## On the substitution energy, distance to the site's neighbours and change in volume per atom of germanium-doped crystals

For 7 germanium-doped crystals, the table gives the substitution energy, distance to the site's neighbours and change in volume per atom. The values come from calculations with PBE, carried out in Quantum ESPRESSO.

| crystal | crystal structure | defect | substitution energy (eV) | mean distance to neighbours (Å) | change in volume (%) |
|---|---|---|---|---|---|
| AlN | P6_3/mmc | Ge-doped, cell of 32 atoms | 4.980 | 2.0730 | 2.07 |
| AlInCdO4 | R3m | Ge-doped, cell of 28 atoms | 3.743 | 1.9016 | 1.68 |
| PdPtSi | half-Heusler | Ge-doped, cell of 24 atoms | 0.807 | 2.5362 | 0.97 |
| WSi2 | I4/mmm | Ge-doped, cell of 27 atoms | 0.763 | 2.6591 | 0.70 |
| GaPt6Bi | P4/mmm | Ge-doped, cell of 32 atoms | 0.748 | 2.8032 | 0.68 |
| Al2PN | R3m | Ge-doped, cell of 28 atoms | 2.310 | 2.3695 | -0.28 |
| In | fcc | Ge-doped, cell of 27 atoms | 0.443 | 3.3078 | -1.06 |

Of all crystals in the table, Ge-doped AlN has the largest change in volume per atom, at 2.07 %. The smallest change in volume per atom belongs to Ge-doped In, at -1.06 %. As a rule, a higher substitution energy goes with a larger change in volume per atom, though the rule need not hold for every pair. The tendency does not hold for Ge-doped Al2PN and Ge-doped WSi2. Although the substitution energy is higher for Ge-doped Al2PN, at 2.310 eV compared with 0.763 eV, its change in volume per atom of -0.28 % is smaller than the 0.70 % of Ge-doped WSi2. The defects are neutral. Their energies refer to atoms exchanged with the pure elements.